I calculated the minimum direct gap, ionisation energy and electron affinity of 8 films with (11-20) faces with rev-vdW-DF2, using VASP, and collect the results in the table below. The structures used here had been relaxed with PBE in advance.

```
crystal           crystal structure             film  minimum direct gap (eV)  ionisation energy (eV)  electron affinity (eV)
CaHfPN(11-20)                   R3m            7.0 Å                      1.0                   4.064                     3.2
CaCuP(11-20)               P6_3/mmc            6.1 Å                      0.5                   4.362                     3.9
Mg2GeSe3(11-20)               P-3m1            7.9 Å                      1.2                   5.063                     3.9
SiGe4Sn(11-20)                 P3m1  4.1 Å, H-capped                      2.0                   5.107                     3.4
AlIn2AsP2(11-20)               P3m1            6.2 Å                      0.8                   5.461                     4.8
ZnCd2Te3(11-20)                P3m1            9.2 Å                      1.3                   5.461                     4.1
ZnSiN2(11-20)                  R-3m            8.5 Å                      1.2                   5.609                     4.4
Cd3SeS2(11-20)                 P3m1            8.5 Å                      1.4                   6.064                     4.6
```

The ionisation energy and the electron affinity broadly go together in this table. A higher ionisation energy usually comes with a larger electron affinity. I find a departure from this tendency in SiGe4Sn(11-20) and CaCuP(11-20). The ionisation energy is 5.107 eV for SiGe4Sn(11-20) and 4.362 eV for CaCuP(11-20), so it is higher for SiGe4Sn(11-20), yet the electron affinity of SiGe4Sn(11-20), 3.4 eV, is smaller than the 3.9 eV of CaCuP(11-20). The calculated ionisation energy is lowest for CaHfPN(11-20), with 4.064 eV, and highest for Cd3SeS2(11-20), with 6.064 eV. I find a mean ionisation energy of 4.629 eV for the 3 crystals that contain phosphorus, and of 5.461 eV for the rest.